**Results for gallium vacancies: maximum shift of a host atom, defect formation energy and outward shift of the neighbours**

For 14 gallium vacancies, the table reports the maximum shift of a host atom, defect formation energy and outward shift of the neighbours as calculated with SevenNet-l3i5+D3(BJ) in SevenNet 0.13.0.

```json
[
  {"crystal": "GaBP2", "crystal structure": "R3m", "defect": "Ga vacancy, cell of 27 atoms", "max. shift of a host atom (Å)": 0.5, "defect formation energy (eV)": 0.057, "mean outward shift of neighbours (Å)": -0.28},
  {"crystal": "GaInSeS", "crystal structure": "–", "defect": "Ga vacancy, sheet, cell of 35 atoms", "max. shift of a host atom (Å)": 1.2, "defect formation energy (eV)": 1.589, "mean outward shift of neighbours (Å)": -0.62},
  {"crystal": "Al2Ga2SbAs3", "crystal structure": "R3m", "defect": "Ga vacancy (next to 4 As), cell of 31 atoms", "max. shift of a host atom (Å)": 0.3, "defect formation energy (eV)": 2.066, "mean outward shift of neighbours (Å)": -0.28},
  {"crystal": "Ga2In2SeS3", "crystal structure": "P3m1", "defect": "Ga vacancy (site 2 of 2), cell of 31 atoms", "max. shift of a host atom (Å)": 1.2, "defect formation energy (eV)": 2.139, "mean outward shift of neighbours (Å)": -0.54},
  {"crystal": "Ga4TeSe2S", "crystal structure": "P3m1", "defect": "Ga vacancy (site 4 of 4), cell of 31 atoms", "max. shift of a host atom (Å)": 1.1, "defect formation energy (eV)": 2.196, "mean outward shift of neighbours (Å)": -0.24},
  {"crystal": "Ga4TeSeS2", "crystal structure": "P3m1", "defect": "Ga vacancy (site 3 of 4), cell of 31 atoms", "max. shift of a host atom (Å)": 0.3, "defect formation energy (eV)": 2.726, "mean outward shift of neighbours (Å)": -0.11},
  {"crystal": "AlGa3As2P2", "crystal structure": "P3m1", "defect": "Ga vacancy (site 3 of 3), cell of 31 atoms", "max. shift of a host atom (Å)": 0.4, "defect formation energy (eV)": 2.865, "mean outward shift of neighbours (Å)": -0.25},
  {"crystal": "GaS", "crystal structure": "P6_3/mmc", "defect": "Ga vacancy, cell of 31 atoms", "max. shift of a host atom (Å)": 0.6, "defect formation energy (eV)": 2.933, "mean outward shift of neighbours (Å)": -0.11},
  {"crystal": "GaAlN2", "crystal structure": "P4/mmm", "defect": "Ga vacancy, +0.8% biaxial strain in the (001) plane, cell of 31 atoms", "max. shift of a host atom (Å)": 0.1, "defect formation energy (eV)": 4.302, "mean outward shift of neighbours (Å)": 0.09},
  {"crystal": "AlGaInN3", "crystal structure": "P3m1", "defect": "Ga vacancy (site 1 of 2), cell of 35 atoms", "max. shift of a host atom (Å)": 0.4, "defect formation energy (eV)": 7.434, "mean outward shift of neighbours (Å)": 0.27},
  {"crystal": "ScGa3O6", "crystal structure": "Cm", "defect": "Ga vacancy (site 1 of 3), cell of 29 atoms", "max. shift of a host atom (Å)": 0.3, "defect formation energy (eV)": 8.374, "mean outward shift of neighbours (Å)": 0.15},
  {"crystal": "AlGaO3", "crystal structure": "R-3", "defect": "Ga vacancy, cell of 39 atoms", "max. shift of a host atom (Å)": 0.1, "defect formation energy (eV)": 8.940, "mean outward shift of neighbours (Å)": 0.11},
  {"crystal": "ZnGa2O4", "crystal structure": "spinel", "defect": "Ga vacancy, cell of 27 atoms", "max. shift of a host atom (Å)": 0.2, "defect formation energy (eV)": 9.353, "mean outward shift of neighbours (Å)": 0.17},
  {"crystal": "Ga4CdO7", "crystal structure": "C2/c", "defect": "Ga vacancy (site 2 of 2), cell of 23 atoms", "max. shift of a host atom (Å)": 0.5, "defect formation energy (eV)": 9.698, "mean outward shift of neighbours (Å)": 0.10}
]
```

The table places the Ga vacancy in Ga4CdO7 at the top in defect formation energy with 9.698 eV and the Ga vacancy in GaBP2 at the bottom with 0.057 eV. Crystals with a higher defect formation energy tend to have a larger outward shift of the neighbours as well, though not in every case. Against the trend, the outward shift of the neighbours of the Ga vacancy in Ga4CdO7 is smaller than that of the Ga vacancy in AlGaInN3, 0.10 Å against 0.27 Å, although its defect formation energy is higher, 9.698 eV against 7.434 eV. The 4 crystals that contain oxygen have a mean defect formation energy of 9.091 eV, the others a mean of 2.831 eV.

The defects are neutral, and their energies refer to atoms exchanged with the pure elements.